I ran PET-OMat-S calculations in UPET for 19 crystals of space group P4/mmm that contain sulfur, and the table gives the resulting elastic constant C33, density and Young's modulus. The mean atomic mass follows from the formula alone and was not calculated.

```json
[
  {"crystal": "SrCaS2", "C33 (GPa)": 112.9, "mean atomic mass (u)": 47.95, "density (g/cm³)": 3.097, "Young's modulus (GPa)": 85.43},
  {"crystal": "KLaSn2S6", "C33 (GPa)": 102.8, "mean atomic mass (u)": 60.78, "density (g/cm³)": 3.960, "Young's modulus (GPa)": 53.73},
  {"crystal": "Ba2CeCrS6", "C33 (GPa)": 117.8, "mean atomic mass (u)": 65.91, "density (g/cm³)": 4.181, "Young's modulus (GPa)": 57.94},
  {"crystal": "GeSnTeS", "C33 (GPa)": 143.9, "mean atomic mass (u)": 87.75, "density (g/cm³)": 5.413, "Young's modulus (GPa)": 64.44},
  {"crystal": "LaVSO2", "C33 (GPa)": 242.6, "mean atomic mass (u)": 50.78, "density (g/cm³)": 5.454, "Young's modulus (GPa)": 141.64},
  {"crystal": "PrAlSO2", "C33 (GPa)": 255.2, "mean atomic mass (u)": 46.39, "density (g/cm³)": 5.461, "Young's modulus (GPa)": 191.71},
  {"crystal": "ZnSnSeS", "C33 (GPa)": 95.5, "mean atomic mass (u)": 73.78, "density (g/cm³)": 5.521, "Young's modulus (GPa)": 72.27},
  {"crystal": "PrVSO2", "C33 (GPa)": 241.9, "mean atomic mass (u)": 51.18, "density (g/cm³)": 5.552, "Young's modulus (GPa)": 143.77},
  {"crystal": "PrMnSO2", "C33 (GPa)": 222.5, "mean atomic mass (u)": 51.98, "density (g/cm³)": 5.700, "Young's modulus (GPa)": 141.73},
  {"crystal": "Sn4Te2SeS", "C33 (GPa)": 117.8, "mean atomic mass (u)": 105.13, "density (g/cm³)": 5.850, "Young's modulus (GPa)": 56.36},
  {"crystal": "CdSnTeS", "C33 (GPa)": 124.8, "mean atomic mass (u)": 97.69, "density (g/cm³)": 5.955, "Young's modulus (GPa)": 59.70},
  {"crystal": "MgHgS2", "C33 (GPa)": 107.8, "mean atomic mass (u)": 72.25, "density (g/cm³)": 5.995, "Young's modulus (GPa)": 82.39},
  {"crystal": "Cd3SnTe2S2", "C33 (GPa)": 69.2, "mean atomic mass (u)": 96.91, "density (g/cm³)": 6.145, "Young's modulus (GPa)": 57.32},
  {"crystal": "KGdIr2S6", "C33 (GPa)": 180.0, "mean atomic mass (u)": 77.31, "density (g/cm³)": 6.303, "Young's modulus (GPa)": 80.26},
  {"crystal": "GePb3S4", "C33 (GPa)": 127.6, "mean atomic mass (u)": 102.81, "density (g/cm³)": 6.684, "Young's modulus (GPa)": 69.99},
  {"crystal": "Sn2Pb2TeSe2S", "C33 (GPa)": 112.2, "mean atomic mass (u)": 121.18, "density (g/cm³)": 6.770, "Young's modulus (GPa)": 56.37},
  {"crystal": "GaTlSeS", "C33 (GPa)": 50.1, "mean atomic mass (u)": 96.28, "density (g/cm³)": 6.777, "Young's modulus (GPa)": 36.10},
  {"crystal": "HgSnTeS", "C33 (GPa)": 134.6, "mean atomic mass (u)": 119.74, "density (g/cm³)": 7.184, "Young's modulus (GPa)": 49.14},
  {"crystal": "Hg4TeSe2S", "C33 (GPa)": 76.1, "mean atomic mass (u)": 140.00, "density (g/cm³)": 9.186, "Young's modulus (GPa)": 47.19}
]
```

Crystals with a higher mean atomic mass tend to have a lower Young's modulus, although the trend is not strict. One departure from the trend: GePb3S4 has a higher mean atomic mass than KLaSn2S6 (102.81 u versus 60.78 u), while its Young's modulus is higher (69.99 GPa versus 53.73 GPa).

Of the crystals listed, 4 contain oxygen. Their mean Young's modulus is 154.71 GPa, while the others have a mean of 61.91 GPa. At the upper end of the Young's modulus values is PrAlSO2 with 191.71 GPa. At the lower end is GaTlSeS with 36.10 GPa.

Whether each of these crystals can be synthesised is not something these calculations reveal, and some of them exist only on paper.